## Change in volume per atom and maximum gap near the Fermi level of point defects in crystals that contain indium

Recorded below are the change in volume per atom and maximum gap near the Fermi level of 19 point defects in crystals that contain indium. Every value was calculated with r2SCAN using VASP 6.6.1.

```
crystal	crystal structure	defect	change in volume (%)	max. gap near the Fermi level (eV)
InCu7O4	C2/m	8.33% N	-1.891	0.3
Sc3InN4	C2/m	Ga-doped, cell of 32 atoms	-1.604	1.0
Y2Sc5InN8	Cmmm	25% Zr	-1.563	0.9
AlIn2As3	I-4m2	P-doped, cell of 30 atoms	-0.707	0.8
Ga4InP5	R3m	8.33% Zn	-0.383	1.6
InP	zinc blende	As-doped, cell of 32 atoms	0.115	0.7
Ga2InN3	P6_3mc	Mg-doped, cell of 36 atoms	0.485	1.1
Al4In2As3P3	Cm	11.1% Si	0.548	1.5
InAlN2	Pmn2_1	6.25% O	0.792	1.1
Sc4Ga2InN7	I4mm	14.3% O	1.193	1.0
In2B3N5	Imm2	20% C	1.585	1.2
GaIn3P4	R3m	6.25% Se	1.726	0.7
Sc2InN3	C2/m	16.7% C	1.870	0.4
ScIn3N4	Pm	25% C	2.306	0.6
AlInAs2	I-42d	25% Pb	2.564	0.3
Al2GaInS6	R3	Cd-doped, cell of 30 atoms	2.699	1.8
GaInO3	P6_3/mmc	25% Pb	3.192	0.6
AlIn3N4	P-43m	Pb-doped, cell of 32 atoms	3.871	0.8
Al2GaInO6	R3	Sn-doped, cell of 40 atoms	3.968	3.3
```

The largest change in volume per atom belongs to Sn-doped Al2GaInO6 (3.968 %) and the smallest to InCu7O4 with 8.33% N (−1.891 %). Between maximum gap near the Fermi level and change in volume per atom the table reveals no consistent trend.